All entries in the table come from MEAM calculations in LAMMPS 22 Jul 2025 and give the mean nearest-neighbour distance and density of 6 crystals of space group P6_3/mmc that contain palladium.

| crystal | mean nearest-neighbour distance (Å) | density (g/cm³) |
|---|---|---|
| Co2Pd | 2.47 | 9.572 |
| Ni2Pd | 2.45 | 9.697 |
| Ni3Pd | 2.54 | 9.709 |
| TiPd3 | 2.75 | 10.217 |
| CoPd3 | 2.65 | 11.521 |
| Pd | 2.75 | 12.006 |

Crystals with a higher density tend to have a larger mean nearest-neighbour distance as well. Exceptions exist. One is Ni2Pd, whose density of 9.697 g/cm³ is higher than the 9.572 g/cm³ of Co2Pd, while its mean nearest-neighbour distance of 2.45 Å is smaller than the 2.47 Å of Co2Pd.